# Table of calculated band gap and volume per atom for crystals that contain strontium

Listed below are the band gap and volume per atom of 19 crystals that contain strontium, as calculated with LDA using VASP. The mean atomic mass is not a calculated quantity. It follows directly from the chemical formula.

| crystal | band gap (eV) | volume per atom (Å³) | mean atomic mass (u) |
|---|---|---|---|
| SrTi2PbO6 (Fm-3m) | 1.86 | 11.647 | 48.7 |
| Sr2CuO4 (I4/mmm) | 0.00 | 12.398 | 43.3 |
| SrLaSi4 (P2/c) | 0.00 | 21.079 | 56.5 |
| SrZn2As2 (P-3m1) | 0.31 | 21.159 | 73.6 |
| Ba2SrCaSn4O12 (I4/mmm) | 1.47 | 13.265 | 53.5 |
| BaSr2Sn3O9 (P-3m1) | 1.46 | 13.272 | 54.2 |
| BaSrTe2O6 (Pm) | 1.87 | 16.562 | 57.6 |
| Sr2HfSnO6 (Fm-3m) | 4.22 | 13.274 | 56.8 |
| SrRu2O6 (P-31m) | 0.00 | 12.997 | 42.9 |
| SrHfGa10Co2 (Pmmm) | 0.00 | 16.036 | 77.2 |
| SrCaHf2O6 (P4/mmm) | 3.62 | 13.264 | 58.1 |
| Sr3LaSi8 (C222) | 0.00 | 21.360 | 52.2 |
| SrNbSbS6 (P312) | 0.00 | 24.135 | 55.0 |
| Sr2ZrRuO6 (P4/mcc) | 0.00 | 12.517 | 46.4 |
| BaSrZrTiO6 (F-43m) | 2.36 | 12.966 | 46.0 |
| SrTiO3 (R3m) | 1.80 | 11.546 | 36.7 |
| Sr2HfTiO6 (P4/m) | 2.41 | 12.354 | 49.8 |
| SrMg2As2 (P-3m1) | 1.17 | 23.859 | 57.2 |
| Sr2LaNbO6 (P4/mmm) | 0.00 | 15.415 | 50.3 |

- Where the volume per atom is larger, the mean atomic mass is mostly higher too.
- Counter to this tendency, the mean atomic mass of Sr3LaSi8 (52.2 u) is lower than that of SrCaHf2O6 (58.1 u), even though the volume per atom of Sr3LaSi8 is larger (21.360 Å³ vs 13.264 Å³).
- A mean volume per atom of 13.191 Å³ is obtained for the 13 crystals that contain oxygen, compared with 21.271 Å³ for the rest.

Band gaps from LDA tend to be smaller than measured band gaps. Whether every one of these crystals can be synthesised cannot be determined from such calculations, and some are known only as hypothetical structures.